Listed below are 14 crystals that contain carbon together with their densities of states near the Fermi level, as calculated with PBEsol in PySCF 2.15.1. Only the mean atomic mass is not a calculated quantity here. It is determined by the chemical formula.

| crystal | structure | mean atomic mass (u) | DOS within 0.2 eV of the Fermi level (states/eV per atom) |
|---|---|---|---|
| SiC | NiAs type | 20.05 | 0.118 |
| VSiC2 | P6_3mc | 25.76 | 0.524 |
| Si4GeC3 | Amm2 | 27.63 | 0.102 |
| Sc2CO | P-6m2 | 29.48 | 0.079 |
| SmB5C | P4mm | 30.92 | 1.732 |
| Sc2C | P-3m1 | 33.97 | 0.881 |
| NbSiC2 | P6_3mc | 36.25 | 0.413 |
| NbSiC2 | P3m1 | 36.25 | 0.233 |
| MoSiC2 | P3m1 | 37.01 | 0.403 |
| GaCuC | half-Heusler | 48.43 | 0.038 |
| TaSiC2 | P6_3mc | 58.26 | 0.338 |
| In2CO | P-6m2 | 64.41 | 0.129 |
| GeSn4C3 | Amm2 | 72.94 | 0.101 |
| GePb4C3 | Amm2 | 117.18 | 0.163 |

The density of states near the Fermi level is highest for SmB5C (1.732 states/eV per atom) and lowest for GaCuC (0.038 states/eV per atom). The density of states near the Fermi level does not follow the mean atomic mass in any recognisable way across this set. Along VSiC2 0.524 states/eV per atom, NbSiC2 (P6_3mc) 0.413 states/eV per atom, TaSiC2 0.338 states/eV per atom, in which one element descends its group of the periodic table, the density of states near the Fermi level goes down with every step.